Here we compare 8 crystals of space group R3 in terms of their lattice parameter c, shear modulus and bulk modulus. The values were computed with PBEsol, using CP2K.

```json
[
  {"crystal": "CaCdSn2O6", "c (Å)": 15.278, "shear modulus (GPa)": 50.84, "bulk modulus (GPa)": 124.8},
  {"crystal": "LuTaPb2O6", "c (Å)": 14.864, "shear modulus (GPa)": 39.49, "bulk modulus (GPa)": 108.6},
  {"crystal": "AlIn3O6", "c (Å)": 14.122, "shear modulus (GPa)": 75.65, "bulk modulus (GPa)": 173.4},
  {"crystal": "Zn2GeSnO6", "c (Å)": 13.893, "shear modulus (GPa)": 46.68, "bulk modulus (GPa)": 157.7},
  {"crystal": "Sc3AlO6", "c (Å)": 13.804, "shear modulus (GPa)": 92.70, "bulk modulus (GPa)": 192.3},
  {"crystal": "AlGaIn2O6", "c (Å)": 13.797, "shear modulus (GPa)": 81.07, "bulk modulus (GPa)": 189.7},
  {"crystal": "LiTa2AgO6", "c (Å)": 13.753, "shear modulus (GPa)": 71.44, "bulk modulus (GPa)": 139.9},
  {"crystal": "Ge7Te6Se", "c (Å)": 10.678, "shear modulus (GPa)": 28.75, "bulk modulus (GPa)": 40.9}
]
```

The bulk modulus and the shear modulus broadly go together: where the bulk modulus is higher, the shear modulus is usually higher as well. The tendency breaks down for Zn2GeSnO6 and CaCdSn2O6: Zn2GeSnO6 has the higher bulk modulus of the two (157.7 GPa against 124.8 GPa), yet its shear modulus (46.68 GPa) is lower than that of CaCdSn2O6 (50.84 GPa). In this set, no crystal exceeds Sc3AlO6 in shear modulus (92.70 GPa), and none falls below Ge7Te6Se (28.75 GPa). A useful split is between the 3 crystals that contain aluminium and the others. The mean shear modulus is 83.14 GPa for the former and 47.44 GPa for the latter.